# Minimum direct gap and effective hole mass of crystals that contain rhenium

This table holds calculated values of the minimum direct gap and effective hole mass for 7 crystals that contain rhenium. The calculations were done in VASP at the PBEsol level. The mean atomic mass follows from the formula and does not depend on the calculations.

| crystal | structure | minimum direct gap (eV) | hole mass (mₑ) | mean atomic mass (u) |
|---|---|---|---|---|
| LiRePb2O6 | Fm-3m | 1.385 | 0.449 | 70 |
| AuReO4 | I4_1/a | 0.836 | 1.514 | 75 |
| Sc2ReO5 | P4/n | 0.650 | 1.667 | 45 |
| La2ReO5 | P4/n | 0.778 | 2.053 | 68 |
| NaInRe2O8 | I-4 | 1.966 | 1.728 | 53 |
| Y2ReO5 | P4/n | 0.790 | 1.699 | 56 |
| CuReO4 | Fd-3m | 1.837 | 3.373 | 52 |

The minimum direct gap ranges from 0.650 eV for Sc2ReO5 up to 1.966 eV for NaInRe2O8. In this table, the minimum direct gap and the effective hole mass show no clear relation to each other. For Sc2ReO5 0.650 eV, Y2ReO5 0.790 eV, La2ReO5 0.778 eV, which differ only in one element from the same group, there is no consistent rise or fall in the minimum direct gap.